Calculated density of states near the Fermi level and work function for films that contain silicon

Below are 10 films that contain silicon. For each, density of states near the Fermi level and work function were computed with revPBE in GPAW. PBEsol was used for the relaxation that preceded these calculations.

```
crystal       crystal structure                    film  DOS within 0.2 eV of the Fermi level (states/eV per atom)  work function (eV)
NbVSi4(0001)                  –  8 Å, Nb at the surface                                                       0.75               3.554
Ti2SiGe(010)               C2/m                   7.3 Å                                                       0.73               3.849
NbSi2(0001)              P6_422                  17.5 Å                                                       0.60               3.887
VSi2(0001)                    –   8 Å, V at the surface                                                       0.60               3.983
HfSi(001)                  Pnma                   5.2 Å                                                       0.90               4.050
TiPtSi2(100)             Pmn2_1                   8.1 Å                                                       0.47               4.316
Si3C(11-20)                   –  8 Å, Si at the surface                                                       0.28               4.513
TaPtSi2(100)             Pmn2_1                   5.2 Å                                                       0.52               4.622
RuSi(110)             CsCl type                   6.2 Å                                                       0.51               4.768
CoSi2(111)             fluorite                  15.3 Å                                                       0.46               4.945
```

- No crystal in the table exceeds HfSi(001) in density of states near the Fermi level, at 0.90 states/eV per atom. None falls below Si3C(11-20), at 0.28 states/eV per atom.
- Density of states near the Fermi level and work function run in opposite directions, as a rule. A higher density of states near the Fermi level mostly comes with a smaller work function.
- One exception is HfSi(001). Its density of states near the Fermi level is higher than that of Ti2SiGe(010), 0.90 states/eV per atom against 0.73 states/eV per atom. Yet its work function is larger, 4.050 eV against 3.849 eV.
- Here too the tendency fails. The density of states near the Fermi level of TaPtSi2(100) (0.52 states/eV per atom) is higher than that of TiPtSi2(100) (0.47 states/eV per atom), but the work function of TaPtSi2(100) (4.622 eV) is larger than that of TiPtSi2(100) (4.316 eV).